Table lists 10 point defects in crystals that contain calcium with density of states near the Fermi level, change in volume per atom and distance to the site's neighbours, calculated with r2SCAN in the unnamed plane-wave code.

| crystal | crystal structure | defect | DOS within 0.4 eV of the Fermi level (states/eV per atom) | change in volume (%) | mean distance to neighbours (Å) |
|---|---|---|---|---|---|
| CaAu2Ge2 | I4/mmm | Sb-doped, cell of 25 atoms | 0.28 | 2.44 | 2.83 |
| CaPd5Se | P4/mmm | Zn-doped, cell of 28 atoms | 0.36 | −2.17 | 2.80 |
| CaCuO2 | P4/mmm | Ag-doped, cell of 32 atoms | 0.24 | 0.33 | 2.61 |
| Ca2In8Ag | P4/mmm | Zn-doped, cell of 44 atoms | 0.40 | −0.97 | 3.24 |
| Ca3Ga8 | Immm | Sn-doped, cell of 33 atoms | 0.28 | 1.42 | 2.60 |
| CaMgHf2P4 | P4/mmm | In-doped, cell of 64 atoms | 0.21 | 0.38 | 2.70 |
| CaCu2O3 | Pmmn | 8.33% H | 0.27 | −0.72 | 1.62 |
| CaRu4Sn6 | I-42m | Ga-doped, cell of 33 atoms | 0.71 | −0.85 | 2.64 |
| CaPd5 | P6/mmm | Au-doped, cell of 36 atoms | 0.77 | 0.53 | 2.71 |
| Ca3Au3Sb2P | P-6 | 16.7% S | 0.14 | 0.65 | 3.09 |

Of all entries, Zn-doped Ca2In8Ag has the largest distance to the site's neighbours and CaCu2O3 with 8.33% H the smallest (3.24 Å and 1.62 Å). No clear relation between density of states near the Fermi level and distance to the site's neighbours in this table.